Point defects in crystals that contain selenium: defect formation energy, outward shift of the neighbours and maximum shift of a host atom

Here we collect the defect formation energy, outward shift of the neighbours and maximum shift of a host atom of 8 point defects in crystals that contain selenium. The values come from calculations with MACE-MPA-0, run in MACE.

```
crystal      crystal structure                                                                                        defect  defect formation energy (eV)  mean outward shift of neighbours (Å)  max. shift of a host atom (Å)
Zn2SeS                   P-4m2                   Se-on-S antisite, −0.8% biaxial strain in the (001) plane, cell of 32 atoms                         0.226                                   0.1                           0.09
Sc2ZrAs2Se2               Pmmm                                   Sc-on-Se antisite (next to 2 Sc and 2 Zr), cell of 28 atoms                        −1.027                                   0.2                           0.17
Zn2TeSe                   P3m1  Zn vacancy (next to 1 Se and 3 Te), +3% biaxial strain in the (0001) plane, cell of 35 atoms                         1.950                                  −0.2                           0.19
Cd2HgSeS2                 P3m1                 Hg-on-Se antisite, +1.6% biaxial strain in the (0001) plane, cell of 24 atoms                         1.812                                   0.2                           0.25
Cd3SeS2                   P3m1                                           Cd vacancy (next to 1 S and 3 Se), cell of 23 atoms                         2.615                                  −0.2                           0.26
Cd2SeS                    P3m1                                           Cd vacancy (next to 1 S and 3 Se), cell of 35 atoms                         2.230                                  −0.2                           0.27
Mo3Te2Se3S                   –                              Mo vacancy (next to 2 S, 2 Se and 2 Te), sheet, cell of 26 atoms                         3.198                                  −0.2                           0.33
Hg2SeS                    P3m1                   Hg-on-Se antisite, −3% biaxial strain in the (0001) plane, cell of 36 atoms                         1.400                                   0.3                           0.38
```

The defect formation energy tends to fall as the outward shift of the neighbours rises. When the outward shift of the neighbours is larger, the defect formation energy is mostly lower. An exception is the Hg-on-Se antisite in Cd2HgSeS2. Its outward shift of the neighbours of 0.2 Å is larger than the 0.1 Å of the Se-on-S antisite in Zn2SeS. Its defect formation energy of 1.812 eV is higher than the 0.226 eV of the Se-on-S antisite in Zn2SeS.